# Density of states near the Fermi level, mean nearest-neighbour distance and work function for a set of single layers that contain selenium

The table covers 6 single layers that contain selenium. Each row gives density of states near the Fermi level, mean nearest-neighbour distance and work function as calculated with PBEsol, using VASP.

```
crystal      DOS within 0.2 eV of the Fermi level (states/eV per atom)  mean nearest-neighbour distance (Å)  work function (eV)
HfSn2Te4SeS                                                      0.235                                 2.73                5.23
NbFeSe4                                                          0.262                                 2.42                4.74
MoSnSe2S2                                                        0.352                                 2.47                5.39
ZrSn2Te4Se2                                                      0.271                                 2.80                5.21
Ta2SnSe2S4                                                       0.270                                 2.52                5.33
Hf3NbSe8                                                         0.365                                 2.62                5.11
```

The mean nearest-neighbour distance is largest for ZrSn2Te4Se2, at 2.80 Å, and smallest for NbFeSe4, at 2.42 Å. The work function tells you little about the mean nearest-neighbour distance here. The two show no clear link in this table.